# A comparison of mean nearest-neighbour distance and band gap across crystals that contain yttrium

For 10 crystals that contain yttrium, the mean nearest-neighbour distance and band gap were calculated with LDA using VASP, and the results are gathered in the following table.

```
crystal            mean nearest-neighbour distance (Å)  band gap (eV)
YCu (CsCl type)                                 2.9339            0.0
YScCu2 (P4/mmm)                                 2.8417            0.0
YScN2 (R-3m)                                    2.2949            0.0
RbYAl8 (C2/m)                                   2.7165            0.0
YPt5 (P6/mmm)                                   2.7069            0.0
Y2Pt2O7 (Fd-3m)                                 2.0512            1.4
YTi2NbO8 (I-4)                                  1.8841            2.5
LaYSc2O6 (P-3m1)                                2.0865            3.2
LuY2ScTa4O16 (C2)                               1.9519            3.8
YScAl2O6 (P-3m1)                                1.9062            4.0
```

Of all the crystals listed, YCu shows the largest mean nearest-neighbour distance (2.9339 Å), while the smallest mean nearest-neighbour distance belongs to YTi2NbO8 (1.8841 Å). As a rough tendency, rather than a strict rule, the mean nearest-neighbour distance is smaller for those crystals whose band gap is larger. LuY2ScTa4O16 runs against this tendency: its band gap of 3.8 eV is larger than that of YTi2NbO8 (2.5 eV), yet its mean nearest-neighbour distance, 1.9519 Å, is larger than the 1.8841 Å found for YTi2NbO8.